Using VASP, the surface energy and density of states near the Fermi level were calculated at the PBEsol level for 10 films with (110) faces that contain platinum, and the values are summarised in the following table.

| crystal | crystal structure | film | surface energy (J/m²) | DOS within 0.2 eV of the Fermi level (states/eV per atom) |
|---|---|---|---|---|
| CoNiPt2(110) | Pmmm | 4.3 Å | 2.07 | 1.6 |
| PtGe2(110) | Pnnm | 12.7 Å | 1.02 | 0.4 |
| Al4Co2NiPt(110) | P4/mmm | 6.0 Å | 2.06 | 0.7 |
| Ni2Pt(110) | I4/mmm | 9.3 Å | 2.41 | 1.6 |
| Fe4CoPt5(110) | P4/mmm | 5.7 Å | 2.56 | 1.1 |
| AlCo2Pt(110) | Pmmm | 6.4 Å | 1.82 | 1.3 |
| CoNiPdPt(110) | P4mm | 7.5 Å | 2.32 | 1.3 |
| Li2GaPt(110) | F-43m | 4.2 Å | 0.91 | 0.3 |
| Al4Ni3Pt(110) | P4/mmm | 4.1 Å | 1.73 | 0.7 |
| Pt(110) | fcc | 20.8 Å | 2.30 | 1.8 |

Broadly speaking, the surface energy follows the density of states near the Fermi level: where one is higher, the other is usually higher. The comparison of CoNiPt2(110) with Fe4CoPt5(110) runs counter to this trend. Although CoNiPt2(110) has the higher density of states near the Fermi level of the two (1.6 states/eV per atom against 1.1 states/eV per atom), its surface energy is lower (2.07 J/m² against 2.56 J/m²). At 2.56 J/m², the surface energy of Fe4CoPt5(110) is the highest in the set. The lowest value, 0.91 J/m², belongs to Li2GaPt(110).